Summary of maximum zone-centre phonon frequency without LO shift, formation energy and mean nearest-neighbour distance for crystals that contain tin

Below are the maximum zone-centre phonon frequency without LO shift, formation energy and mean nearest-neighbour distance of 17 crystals that contain tin, as calculated using PET-MAD-S 1.6 in UPET 0.3.1.

```
crystal     structure  max. phonon at Γ, no LO shift (cm⁻¹)  formation energy (eV/atom)  mean nearest-neighbour distance (Å)
SnPbBr2F2        P4mm                                266.96                     −1.7995                                2.730
CsRbSnI5F        Imm2                                509.24                     −1.4619                                2.924
Cs2SnI6         Fm-3m                                157.97                     −1.2400                                3.166
HfTa2SnS4       P-6m2                                408.65                     −0.9349                                2.519
PdSnBr6           R-3                                173.71                     −0.6507                                2.608
GeSn2S3         P-3m1                                232.97                     −0.3285                                2.825
Sc2AuSn         F-43m                                188.22                     −0.2463                                3.007
GeSn2Te2Se       P3m1                                163.03                     −0.2276                                2.912
TaSi8SnC10        R3m                                919.94                     −0.1022                                1.905
Ge4Sn           I-4m2                                269.55                      0.0334                                2.531
Si2Ge7Sn          R3m                                452.63                      0.0465                                2.457
Hf2GeSnC2        P3m1                                677.53                      0.0781                                2.219
MgGe2SnSb4         Cm                                222.80                      0.1260                                2.841
Cu4SnAs4        P-43m                                262.73                      0.1623                                2.403
CuAg2Sn       Heusler                                140.55                      0.1625                                2.833
SiGeSn2          C222                                233.39                      0.3826                                2.793
HgSnN2            R3m                                629.77                      0.6481                                2.102
```

The largest mean nearest-neighbour distance belongs to Cs2SnI6 (3.166 Å) and the smallest to TaSi8SnC10 (1.905 Å). The data suggest that the mean nearest-neighbour distance is generally smaller for crystals with a higher maximum zone-centre phonon frequency without LO shift. This does not hold for every pair. CsRbSnI5F has the higher maximum zone-centre phonon frequency without LO shift (509.24 cm⁻¹ against 173.71 cm⁻¹ for PdSnBr6), yet its mean nearest-neighbour distance is larger: 2.924 Å against 2.608 Å.